**Outward shift of the neighbours, maximum shift of a host atom and defect formation energy for point defects in crystals that contain germanium**

Given below: outward shift of the neighbours, maximum shift of a host atom and defect formation energy of 15 point defects in crystals that contain germanium. All values were calculated with PBEsol, using GPAW 26.7.0.

| crystal | crystal structure | defect | mean outward shift of neighbours (Å) | max. shift of a host atom (Å) | defect formation energy (eV) |
|---|---|---|---|---|---|
| Si7Ge | P3m1 | Si vacancy (site 3 of 7), cell of 31 atoms | 0.4 | 0.67 | 2.5 |
| Si2Ge5Sn | P3m1 | Sn-on-Ge antisite (next to 4 Si), cell of 32 atoms | 0.1 | 0.13 | 0.3 |
| SiGe3Sn2 | P3m1 | Ge-on-Si antisite, cell of 24 atoms | 0.0 | 0.04 | -0.2 |
| Si3Ge7 | R3m | Ge-on-Si antisite (site 3 of 3), cell of 30 atoms | 0.0 | 0.04 | -0.1 |
| Si3Ge | Amm2 | Ge-on-Si antisite (next to 4 Si), +0.75% biaxial strain in the (11-20) plane, cell of 32 atoms | 0.0 | 0.04 | -0.1 |
| Si9Ge2C | P3m1 | Si-on-Ge antisite (site 2 of 2), cell of 48 atoms | 0.0 | 0.07 | -0.2 |
| Ge2TeSe | Cm | Se-on-Te antisite (site 1 of 3), cell of 36 atoms | -0.1 | 0.13 | -0.3 |
| Si3Ge3N8 | Pm | N vacancy (site 2 of 8), cell of 27 atoms | -0.1 | 0.33 | 3.3 |
| Sr2Al2GaGe | Pmm2 | Al vacancy (next to 2 Ga and 1 Ge), cell of 23 atoms | -0.1 | 0.12 | 1.5 |
| Ge3Sn | P6_3mc | Ge-on-Sn antisite, cell of 32 atoms | -0.1 | 0.13 | -0.2 |
| Si2Ge | P3m1 | Si vacancy (next to 1 Ge and 3 Si), cell of 23 atoms | -0.2 | 0.57 | 3.0 |
| BeGeTeC | I2_12_12_1 | Te vacancy, +3% biaxial strain in the (010) plane, cell of 31 atoms | -0.2 | 0.44 | 0.5 |
| GeO2 | P3_221 | Ge vacancy, cell of 26 atoms | -0.2 | 0.65 | 11.9 |
| Si6Ge3C | Cm | Si vacancy (site 5 of 6), cell of 29 atoms | -0.3 | 0.56 | 2.1 |
| Si3Ge2C | P3m1 | Ge vacancy (site 2 of 2), cell of 23 atoms | -0.5 | 0.58 | 1.6 |

Mean maximum shift of a host atom: 0.10 Å for the 3 crystals that contain tin, 0.35 Å for the rest. In most cases, the crystal with the larger maximum shift of a host atom also has the higher defect formation energy. The Se-on-Te antisite in Ge2TeSe and the Ge-on-Si antisite in Si3Ge7 go against this. The Se-on-Te antisite in Ge2TeSe has the larger maximum shift of a host atom (0.13 Å against 0.04 Å), yet its defect formation energy is lower: -0.3 eV against -0.1 eV. The energies below are for neutral defects, with the pure elements as the source and sink of exchanged atoms.